**Calculated outward shift of the neighbours and maximum shift of a host atom of point defects in crystals that contain tellurium**

This table gives calculated values of outward shift of the neighbours and maximum shift of a host atom for 6 point defects in crystals that contain tellurium. The calculations were done with PBE+D3(BJ) in VASP.

```
crystal	crystal structure	defect	mean outward shift of neighbours (Å)	max. shift of a host atom (Å)
In4TeSeS2	P3m1	Te vacancy, cell of 31 atoms	-0.34	0.36
Al4TeSe2S	P3m1	Se vacancy (site 1 of 2), cell of 31 atoms	-0.23	0.23
Sb2Te3	R-3m	Te vacancy (3-fold site), +2% biaxial strain in the (0001) plane, cell of 34 atoms	-0.09	0.12
Bi2Sb2Te3Se3	C2/m	Bi-on-Te antisite (3-fold site), cell of 30 atoms	-0.07	0.11
Bi3Sb3Te8Se	Cm	Se-on-Te antisite (site 1 of 8), cell of 30 atoms	-0.04	0.06
Hf2Te2SeS	P3m1	S vacancy, cell of 23 atoms	0.05	0.05
```

Of the crystals in the table, the S vacancy in Hf2Te2SeS has the largest outward shift of the neighbours, at 0.05 Å, and the Te vacancy in In4TeSeS2 has the smallest, at -0.34 Å. If we sort the crystals by outward shift of the neighbours, we get exactly the reverse of the order by maximum shift of a host atom, with no exceptions.